Exercise: comparing elastic constant C13, transverse speed of sound, elastic constant C11 and volume per atom across crystals of space group R32

Here we look at 10 crystals of space group R32. Their elastic constant C13, transverse speed of sound, elastic constant C11 and volume per atom were calculated with PET-MAD-S 1.6, using UPET, and are collected in the table.

| crystal | C13 (GPa) | transverse speed of sound (km/s) | C11 (GPa) | volume per atom (Å³) |
|---|---|---|---|---|
| Ta2VN3 | 166 | 4.174 | 609.79 | 10.166 |
| TaNb2N3 | 100 | 4.489 | 511.50 | 10.871 |
| VW2N3 | 202 | 3.367 | 529.94 | 9.662 |
| Ca3BBr3N2 | 12 | 2.061 | 42.35 | 24.869 |
| VMo2N3 | 133 | 4.240 | 461.91 | 9.594 |
| AlInSe3 | 46 | 2.248 | 118.76 | 23.103 |
| TaV2N3 | 90 | 5.049 | 609.88 | 9.383 |
| TaW2N3 | 203 | 3.063 | 509.50 | 10.351 |
| Si5Sn | 81 | 1.931 | 75.82 | 17.630 |
| InAu5 | 89 | 1.063 | 130.30 | 18.419 |

Here the elastic constant C11 and the volume per atom tend to move in opposite directions. A case that runs against it is Ta2VN3, whose elastic constant C11 of 609.79 GPa exceeds the 461.91 GPa of VMo2N3, while its volume per atom of 10.166 Å³ is larger than the value for VMo2N3, 9.594 Å³.

Splitting the table helps: the 4 crystals that contain vanadium average 9.701 Å³ in volume per atom, while the others average 17.541 Å³. The volume per atom ranges from 9.383 Å³ for TaV2N3 up to 24.869 Å³ for Ca3BBr3N2.